**Crystals that contain germanium: calculated band gaps**

Here are the band gaps I calculated for 10 crystals that contain germanium, using GLLB-SC as implemented in GPAW 26.7.0. The crystal structures themselves had been relaxed beforehand with LDA. The mean atomic mass follows from the formula of each crystal and is not one of the calculated results.

| crystal | structure | band gap (eV) | mean atomic mass (u) |
|---|---|---|---|
| Si7GeC8 | P3m1 | 2.698 | 22.8 |
| SiGeO4 | C2 | 7.904 | 27.5 |
| HfPtGe | half-Heusler | 1.481 | 148.7 |
| GeO2 | P4_2/mnm | 3.811 | 34.9 |
| ZrPtGe | half-Heusler | 1.612 | 119.6 |
| SiGe | Cm | 0.557 | 50.4 |
| TiPtGe | half-Heusler | 1.492 | 105.2 |
| Ge2TeS | Cm | 0.743 | 76.2 |
| GeSnO4 | Pmn2_1 | 3.265 | 42.6 |
| SiGeO4 | Pmn2_1 | 5.471 | 27.5 |

- SiGeO4 (C2) comes out with the largest band gap in the table (7.904 eV), and SiGe with the smallest band gap (0.557 eV).
- The band gap and the mean atomic mass broadly run against each other here, so that a larger band gap usually comes with a lower mean atomic mass.
- An example that does not follow the pattern is ZrPtGe, whose band gap of 1.612 eV exceeds the 0.557 eV of SiGe, while the mean atomic mass of ZrPtGe (119.6 u) is higher than that of SiGe (50.4 u).
- The series TiPtGe 1.492 eV, ZrPtGe 1.612 eV, HfPtGe 1.481 eV, in which a single element is replaced by the next one down its group, shows the band gap going up at some steps and down at others.